For 6 crystals of space group P2_1/c that contain carbon, the volume per atom, maximum atomic spin moment and lattice parameter c were calculated with PBE+U in VASP 6.6.1, and the results are collected below. Unlike the other columns, the mean atomic mass is not calculated but taken from the chemical formula.

\begin{tabular}{lrrrr}
\hline
crystal & volume per atom (Å³) & mean atomic mass (u) & max. spin moment of an atom (μB) & c (Å) \\
\hline
Li2MnC2O6 & 13.7 & 17.17 & 4.64 & 8.159 \\
MnAg2C2O6 & 16.7 & 35.52 & 4.64 & 8.646 \\
Gd2Lu2C7 & 14.3 & 68.05 & 6.87 & 6.504 \\
Na2EuP2C & 23.9 & 45.32 & 6.70 & 8.663 \\
Li2FeC2O6 & 13.4 & 17.25 & 3.75 & 8.040 \\
Na2MnC2O6 & 13.0 & 20.08 & 4.63 & 6.570 \\
\hline
\end{tabular}

On the whole, the maximum atomic spin moment is larger where the volume per atom is larger, although the rule is not strict. One exception is MnAg2C2O6, which has a larger volume per atom than Gd2Lu2C7 (16.7 Å³ against 14.3 Å³) but a smaller maximum atomic spin moment (4.64 μB against 6.87 μB). At 23.9 Å³, the volume per atom of Na2EuP2C is the largest in the table. At the other end stands Na2MnC2O6, whose volume per atom of 13.0 Å³ is the smallest.